# Computed distance to the site's neighbours and change in volume per atom across point defects in crystals that contain tin

Calculated with r2SCAN+SOC in the unnamed code, the distance to the site's neighbours and change in volume per atom of 18 point defects in crystals that contain tin are collected in the table below.

```
crystal	crystal structure	defect	mean distance to neighbours (Å)	change in volume (%)
ZnHgSn2Sb4	I-4	20% Tl	2.89	1.109
CuSn	NiAs type	Ga-doped, cell of 32 atoms	2.62	-1.236
Sn3Te2S	P-3m1	Bi-doped, cell of 24 atoms	3.22	0.804
ZnSnO3	R-3	12.5% Ta	2.01	0.920
Au5Sn	R32	Rh-doped, cell of 24 atoms	2.88	-2.127
SnO2	Pa-3	Ta-doped, cell of 24 atoms	2.02	1.314
AuSn	NiAs type	Na-doped, cell of 32 atoms	2.96	-0.434
Mo3Sn	Pm-3n	Ga-doped, cell of 32 atoms	2.78	-1.083
CdSnAs2	P-4m2	Se-doped, cell of 32 atoms	2.74	0.827
Cu2ZnSnSe4	I-42m	In-doped, cell of 40 atoms	2.61	3.116
ZnSnAs2	I-42d	Pb-doped, cell of 32 atoms	2.70	0.610
CdSnP2	I-42d	Ga-doped, cell of 32 atoms	2.40	-0.703
KSn2Cl5	I4/mcm	Cs-doped, cell of 32 atoms	3.54	3.171
SiGe4Sn	P3m1	Ga-doped, cell of 24 atoms	2.46	0.069
TiSnPb2O6	P4mm	In-doped, cell of 40 atoms	2.19	2.605
Si2Sn	C2/m	25% As	2.62	-2.907
Cu2ZnSnS4	I-4	Re-doped, cell of 32 atoms	2.23	2.587
Ti2Sn	P6_3/mmc	Bi-doped, cell of 36 atoms	2.96	0.484
```

Distance to the site's neighbours ranges from 2.01 Å for ZnSnO3 with 12.5% Ta up to 3.54 Å for Cs-doped KSn2Cl5. Sorting by distance to the site's neighbours does not bring the changes in volume per atom into any recognisable pattern. With a distance to the site's neighbours of 2.61 Å for In-doped Cu2ZnSnSe4 and 2.62 Å for Si2Sn with 25% As, the two are close in distance to the site's neighbours. Their changes in volume per atom, 3.116 % and -2.907 %, are not.